# Volume per atom and density of crystals that contain titanium

Each of the 10 crystals that contain titanium in this table has its volume per atom and density given, calculated with PBE in the unnamed code.

```
crystal            volume per atom (Å³)  density (g/cm³)
Ti3Se2O4 (C2)                    25.289              2.7
TiSiO4 (P4_122)                  20.746              1.9
LiTi2S4 (spinel)                 18.741              2.9
Ti5SnAs6 (C2/m)                  18.694              6.0
Zr2HfTiSi3Ge (Pm)                17.262              6.8
Ti3NbSi8 (Cm)                    14.520              4.4
SrTiO3 (R3m)                     12.308              5.0
Zr3TiO8 (I-42m)                  11.312              5.5
Zr2HfTiO8 (Pmm2)                 11.170              6.6
TiTaV2C4 (P2/c)                   9.851              8.0
```

- Crystals with a higher density mostly have a smaller volume per atom.
- Zr2HfTiSi3Ge and Zr3TiO8 go against this. Zr2HfTiSi3Ge has the higher density, 6.8 g/cm³ to 5.5 g/cm³, while its volume per atom of 17.262 Å³ is larger than the 11.312 Å³ of Zr3TiO8.
- Why is Zr2HfTiSi3Ge denser than Zr3TiO8 when its atoms take up more room? Density is mean atomic mass divided by volume per atom. The mean atomic mass of Zr2HfTiSi3Ge is 70.71 u, against 37.46 u for Zr3TiO8, and that difference outweighs the larger volume.
- A further exception is Ti5SnAs6 compared with Ti3NbSi8. By density, Ti5SnAs6 comes out ahead with 6.0 g/cm³ against 4.4 g/cm³. Its volume per atom is nonetheless larger, 18.694 Å³ against 14.520 Å³.
- Mean atomic mass: 67.30 u for Ti5SnAs6, 38.43 u for Ti3NbSi8. Density is this mass over the volume per atom, so although Ti5SnAs6 has more volume per atom, its heavier atoms make it the denser of the two.
- The volume per atom ranges from 9.851 Å³ for TiTaV2C4 up to 25.289 Å³ for Ti3Se2O4.